Using PBE in Quantum ESPRESSO, we computed the mean nearest-neighbour distance and work function of 17 films that contain nitrogen. The table summarizes these results.

```json
[
  {"crystal": "YN(110)", "crystal structure": "rock salt", "film": "8.7 Å", "mean nearest-neighbour distance (Å)": 2.33, "work function (eV)": 2.618},
  {"crystal": "ZrTi2N3(010)", "crystal structure": "Immm", "film": "6.6 Å", "mean nearest-neighbour distance (Å)": 2.11, "work function (eV)": 2.673},
  {"crystal": "Ti3NbN4(110)", "crystal structure": "P4/mmm", "film": "6.5 Å", "mean nearest-neighbour distance (Å)": 2.06, "work function (eV)": 2.867},
  {"crystal": "Zr2CN(10-10)", "crystal structure": "P-3m1", "film": "11.2 Å", "mean nearest-neighbour distance (Å)": 2.27, "work function (eV)": 3.046},
  {"crystal": "HfTiN(100)", "crystal structure": "Pmn2_1", "film": "7.9 Å", "mean nearest-neighbour distance (Å)": 2.06, "work function (eV)": 3.221},
  {"crystal": "Nb4CN2(100)", "crystal structure": "I4/mmm", "film": "4.4 Å", "mean nearest-neighbour distance (Å)": 2.15, "work function (eV)": 3.309},
  {"crystal": "ScV2BrN2(11-20)", "crystal structure": "P-6m2", "film": "7.8 Å", "mean nearest-neighbour distance (Å)": 2.07, "work function (eV)": 3.547},
  {"crystal": "Zr2HfN3(10-10)", "crystal structure": "P-3m1", "film": "8.4 Å", "mean nearest-neighbour distance (Å)": 2.16, "work function (eV)": 3.771},
  {"crystal": "Zr2TaN3(10-10)", "crystal structure": "–", "film": "8 Å, Ta at the surface", "mean nearest-neighbour distance (Å)": 2.20, "work function (eV)": 3.774},
  {"crystal": "Y2ScInN4(010)", "crystal structure": "Cm", "film": "5.1 Å", "mean nearest-neighbour distance (Å)": 2.20, "work function (eV)": 3.843},
  {"crystal": "Zr2Hf3N5(100)", "crystal structure": "C2/m", "film": "9.3 Å", "mean nearest-neighbour distance (Å)": 2.15, "work function (eV)": 3.929},
  {"crystal": "Nb2VN3(100)", "crystal structure": "Pmn2_1", "film": "8.7 Å", "mean nearest-neighbour distance (Å)": 2.08, "work function (eV)": 4.018},
  {"crystal": "NbN(11-20)", "crystal structure": "WC type", "film": "8.9 Å", "mean nearest-neighbour distance (Å)": 2.16, "work function (eV)": 4.086},
  {"crystal": "MoN(101)", "crystal structure": "–", "film": "8 Å, Mo at the surface", "mean nearest-neighbour distance (Å)": 1.96, "work function (eV)": 4.370},
  {"crystal": "Al2InN3(10-10)", "crystal structure": "P-3m1", "film": "13.1 Å", "mean nearest-neighbour distance (Å)": 1.99, "work function (eV)": 4.444},
  {"crystal": "Ta3Mo3As2N4(10-10)", "crystal structure": "–", "film": "8 Å, As at the surface", "mean nearest-neighbour distance (Å)": 2.23, "work function (eV)": 4.787},
  {"crystal": "YSc2In2N5(100)", "crystal structure": "C2/m", "film": "9.5 Å", "mean nearest-neighbour distance (Å)": 2.19, "work function (eV)": 5.016}
]
```

The work function and the mean nearest-neighbour distance show no clear relation in this table. The 3 crystals that contain titanium have a mean work function of 2.920 eV. The remaining crystals average 3.897 eV.